Calculations with r2SCAN in VASP give the density, mean nearest-neighbour distance and band gap of the 8 crystals of space group Cm that contain arsenic listed in the table below. The mean atomic mass in the table is not a result of the calculations. It follows directly from the formula.

| crystal | density (g/cm³) | mean atomic mass (u) | mean nearest-neighbour distance (Å) | band gap (eV) |
|---|---|---|---|---|
| Al6As5P | 3.498 | 47 | 2.43 | 1.776 |
| Al6SbAs4P | 3.626 | 51 | 2.44 | 1.560 |
| Ga3InAsP3 | 4.609 | 61 | 2.39 | 1.374 |
| InBAs2 | 5.516 | 69 | 2.25 | 0.000 |
| GaIn5As3N3 | 6.169 | 76 | 2.25 | 0.000 |
| AlGa2Cd3As3Se3 | 5.242 | 80 | 2.50 | 0.964 |
| In5As2P3 | 5.061 | 82 | 2.57 | 0.614 |
| GaIn4Sb2As3 | 5.553 | 100 | 2.62 | 0.000 |

A higher density mostly goes together with a smaller band gap in this table, although some crystals depart from this. The tendency does not hold for AlGa2Cd3As3Se3 and In5As2P3. Here the crystal with the higher density, AlGa2Cd3As3Se3 (5.242 g/cm³ against 5.061 g/cm³), has the larger band gap: 0.964 eV against 0.614 eV. Of all the crystals in the table, GaIn5As3N3 has the highest density, 6.169 g/cm³, and Al6As5P the lowest, 3.498 g/cm³.